Each row is one of 15 films that contain yttrium. The columns give the surface energy, ionisation energy and band gap. These were calculated in Quantum ESPRESSO 7.5 with PBE.

```
crystal	crystal structure	film	surface energy (J/m²)	ionisation energy (eV)	band gap (eV)
Y2Sc2InN5(110)	I4/mmm	4.8 Å	0.865	3.34	1.05
YSc4N5(001)	I4/m	6.9 Å	1.072	3.39	0.26
YSc2AlN4(11-20)	R3m	6.4 Å	1.930	3.49	1.33
YAlN2(11-20)	R3m	6.8 Å	0.789	3.52	1.39
LiYNCl(11-20)	R3m	7.0 Å	0.940	3.65	1.89
LaYO3(11-20)	P3m1	5.7 Å	1.134	3.84	2.44
La2LuYO6(11-20)	P3m1	3.8 Å	0.884	4.34	2.71
Y2SeO2(11-20)	P-3m1	7.7 Å	0.968	4.40	2.13
LuYO3(11-20)	P-3m1	7.2 Å	1.395	4.43	2.68
Y2SO2(11-20)	P-3m1	7.6 Å	1.124	4.57	2.61
YTeF(100)	P4/nmm	8.1 Å	0.310	4.92	1.33
Ba2YNbO6(110)	Fm-3m	6.0 Å	1.121	5.01	2.25
Y2ZrCdO6(001)	P2_1/c	5.8 Å	0.995	5.93	2.24
YNbO4(100)	P2_1	10.4 Å	0.850	6.78	2.86
KYF4(11-20)	R-3m	8.1 Å	0.339	7.63	6.38
```

The band gap and the ionisation energy tend to rise together. A larger band gap mostly goes with a higher ionisation energy. One exception is LaYO3(11-20). It has a larger band gap than YTeF(100) (2.44 eV against 1.33 eV), but a lower ionisation energy (3.84 eV against 4.92 eV).

The trend likewise fails for La2LuYO6(11-20) and Y2ZrCdO6(001). With 2.71 eV, La2LuYO6(11-20) has a larger band gap than Y2ZrCdO6(001) at 2.24 eV. But La2LuYO6(11-20) has a lower ionisation energy: 4.34 eV against 5.93 eV. The band gap ranges from 0.26 eV for YSc4N5(001) to 6.38 eV for KYF4(11-20).